## Crystals that contain germanium compared by density, refractive index and volume per atom

For 11 crystals that contain germanium, the table gives the density, refractive index and volume per atom as calculated with PBE in VASP.

| crystal | structure | density (g/cm³) | long-wavelength refractive index | volume per atom (Å³) |
|---|---|---|---|---|
| CsRbGeF6 | F-43m | 3.706 | 1.41 | 20.163 |
| TiPtGe | half-Heusler | 9.763 | 4.45 | 17.892 |
| KAgGeF6 | F-43m | 3.525 | 1.49 | 17.462 |
| KNaGeF6 | F-43m | 2.901 | 1.37 | 15.820 |
| MgZn2GeO4 | P3m1 | 4.540 | 2.30 | 13.337 |
| TiGeO3 | P4mm | 4.219 | 2.41 | 13.264 |
| ZrGeO4 | Pmn2_1 | 5.519 | 2.23 | 11.425 |
| GeSiC2 | P6_3mc | 4.571 | 2.75 | 11.328 |
| SiGe2SnO8 | Pmmm | 5.759 | 2.09 | 10.092 |
| SiGe5N8 | F-43m | 6.008 | 2.59 | 9.937 |
| MgZnSiGeO6 | R3 | 4.914 | 1.94 | 9.678 |

The refractive index ranges from 1.37 for KNaGeF6 to 4.45 for TiPtGe. On the whole, the crystals with the higher density also have the higher refractive index.

SiGe2SnO8 and TiGeO3 break the tendency. The density is higher for SiGe2SnO8 (5.759 g/cm³, against 4.219 g/cm³), while the refractive index is lower for SiGe2SnO8 (2.09, against 2.41). The trend fails for ZrGeO4 and GeSiC2 too. Here ZrGeO4 carries the higher density (5.519 g/cm³ against 4.571 g/cm³), while the refractive index of ZrGeO4, 2.23, is lower than the 2.75 of GeSiC2. If we take the 3 crystals that contain fluorine, their refractive index averages 1.42. The rest average 2.59.

PBE usually gives volumes slightly larger than measured ones, and so densities that are slightly too low.